Calculated band gap and ionisation energy of films with (100) faces

We start with a table of 10 films with (100) faces. Its columns show the band gap and ionisation energy, each calculated with GPAW at the HSE06@PBE level. A separate method, PBE, was used to relax the crystal structures before these calculations were run.

```
crystal       crystal structure    film  band gap (eV)  ionisation energy (eV)
BaSrF4(100)              Pmn2_1   4.0 Å            8.4                     9.6
BaClF(100)               P4/nmm  11.1 Å            6.2                     7.2
HfO2(100)              P4_2/nmc   3.6 Å            5.7                     7.4
GeO2(100)                rutile  15.6 Å            3.3                     9.6
GaAlN2(100)              Pca2_1  11.0 Å            3.3                     6.5
Al5P4N(100)                Imm2   3.7 Å            2.9                     6.4
Ga5AsP4(100)               Imm2   3.9 Å            2.5                     6.0
Ga6AsP5(100)                 C2  11.8 Å            1.7                     5.7
Al3As2N(100)              I-4m2   9.4 Å            1.2                     5.1
GaInAsP(100)             Pmn2_1   6.2 Å            1.1                     5.5
```

The mean ionisation energy is 5.6 eV for the 4 crystals that contain arsenic, and 7.8 eV for those that do not. There is a tendency here: the larger the band gap, the higher the ionisation energy. It does not hold for every pair. Not every pair follows this. The ionisation energy of BaClF(100) (7.2 eV) is lower than that of GeO2(100) (9.6 eV), even though BaClF(100) has a larger band gap, 6.2 eV against 3.3 eV.